Calculations with LDA in CP2K supply the band gaps of 9 crystals that contain zinc, which the following table sets side by side. The structures come from an earlier relaxation with PBEsol. We take the mean atomic mass straight from each formula rather than from the calculations.

```
crystal,mean atomic mass (u),band gap (eV)
Mn2ZnAl (P4/mmm),50.6,0.000
Na2CaZnF6 (P4/mmm),26.5,3.768
Zn6Te2SeS3 (P3m1),68.6,0.221
ZnCr4GeC2 (P-6m2),46.3,0.000
MgZn2S3 (I-4m2),41.9,2.203
ZnS (R3m),48.7,1.961
CaZn9Co2 (P6/mmm),62.2,0.000
ZrZn2Cu3 (P-3m1),68.8,0.000
ZnGa2O4 (spinel),38.4,2.453
```

Sort the crystals by band gap, and their mean atomic masses mostly run the other way. Compare Zn6Te2SeS3 with ZnCr4GeC2. The band gap is larger for Zn6Te2SeS3, 0.221 eV against 0.000 eV, and still the mean atomic mass of Zn6Te2SeS3 is higher: 68.6 u against 46.3 u.

Whether every one of these crystals can be made is a question such calculations leave open. Some exist only on paper.